Here are 11 crystals that contain sulfur with their maximum zone-centre phonon frequency without LO shift, Debye temperature and longitudinal speed of sound. The values were calculated with PET-OMAD-S, using UPET 0.3.1. Only the mean atomic mass is not a calculated value here. It is taken from the formula of each crystal.

| crystal | structure | max. phonon at Γ, no LO shift (cm⁻¹) | mean atomic mass (u) | elastic Debye temperature (K) | longitudinal speed of sound (km/s) |
|---|---|---|---|---|---|
| MgZn3Hg2S6 | Cm | 367 | 67.83 | 244.27 | 4.240 |
| LuTlS2 | R-3m | 233 | 110.87 | 178.64 | 3.102 |
| Sc2GeS4 | I-4m2 | 312 | 41.54 | 420.01 | 6.029 |
| Zn5TeSe3S | Imm2 | 289 | 72.35 | 270.42 | 4.330 |
| RbCu4S3 | P4/mmm | 289 | 54.48 | 243.78 | 3.752 |
| Cu2HgPbSeS3 | Cm | 280 | 88.75 | 199.82 | 3.644 |
| Cd5Se4S | I-4m2 | 257 | 91.00 | 183.41 | 3.634 |
| AgBiS2 | R-3m | 252 | 95.24 | 198.00 | 3.541 |
| TiVW2S8 | Cmm2 | 472 | 60.25 | 361.98 | 5.617 |
| CdSO4 | Cmcm | 1193 | 34.74 | 351.98 | 4.678 |
| Be3Cd3Se5S | P3m1 | 586 | 65.93 | 259.49 | 4.282 |

As a rough guide, the crystals whose mean atomic mass is higher are mostly the ones whose maximum zone-centre phonon frequency without LO shift is lower. The tendency does not hold for Be3Cd3Se5S and Sc2GeS4. Although Be3Cd3Se5S has a higher mean atomic mass (65.93 u against 41.54 u), its maximum zone-centre phonon frequency without LO shift (586 cm⁻¹) is higher than that of Sc2GeS4 (312 cm⁻¹).

Likewise, MgZn3Hg2S6 has a higher mean atomic mass than RbCu4S3 (67.83 u and 54.48 u), but the maximum zone-centre phonon frequency without LO shift of MgZn3Hg2S6 is higher than that of RbCu4S3, with 367 cm⁻¹ against 289 cm⁻¹. Averaged over the 3 crystals that contain cadmium, the maximum zone-centre phonon frequency without LO shift is 679 cm⁻¹. For the remaining crystals the mean is 312 cm⁻¹.